# Calculated density, formation energy and mean nearest-neighbour distance of crystals of space group Pm

For 11 crystals of space group Pm, the density, formation energy and mean nearest-neighbour distance were calculated with r2SCAN using VASP 6.6.1. The results are given in the table below. The mean atomic mass was not calculated but followed directly from the formula of each crystal.

| crystal | density (g/cm³) | formation energy (eV/atom) | mean atomic mass (u) | mean nearest-neighbour distance (Å) |
|---|---|---|---|---|
| InAg7AuSn | 10.4 | 0.05 | 118.56 | 2.8814 |
| Hf2TiIrSi4 | 9.4 | -0.61 | 88.68 | 2.5055 |
| Ti2TaPd3SiGe2 | 9.2 | -0.66 | 85.48 | 2.5171 |
| Zr2HfTiN2 | 8.1 | -1.41 | 72.80 | 2.1764 |
| Ga5Tl3C6 | 7.8 | 0.98 | 73.84 | 2.0625 |
| Nb2Mo2Se5S | 6.8 | -0.80 | 80.46 | 2.5243 |
| Cd5Hg3Te8 | 6.4 | -0.42 | 136.54 | 2.8406 |
| ScGeSnSb3Te8 | 6.0 | -0.18 | 115.88 | 2.9241 |
| Zn2TeSe | 5.5 | -0.69 | 84.33 | 2.5041 |
| Mg3Zn5Se8 | 4.5 | -1.07 | 64.47 | 2.4755 |
| Si5Ge3C4 | 4.1 | 0.57 | 33.86 | 1.9330 |

A tendency was seen for the mean atomic mass to be higher in crystals with a larger mean nearest-neighbour distance. An exception was Nb2Mo2Se5S, whose mean nearest-neighbour distance of 2.5243 Å exceeded the 2.5055 Å of Hf2TiIrSi4, while its mean atomic mass of 80.46 u was lower than the 88.68 u of Hf2TiIrSi4. The mean nearest-neighbour distance ranged from 1.9330 Å for Si5Ge3C4 to 2.9241 Å for ScGeSnSb3Te8.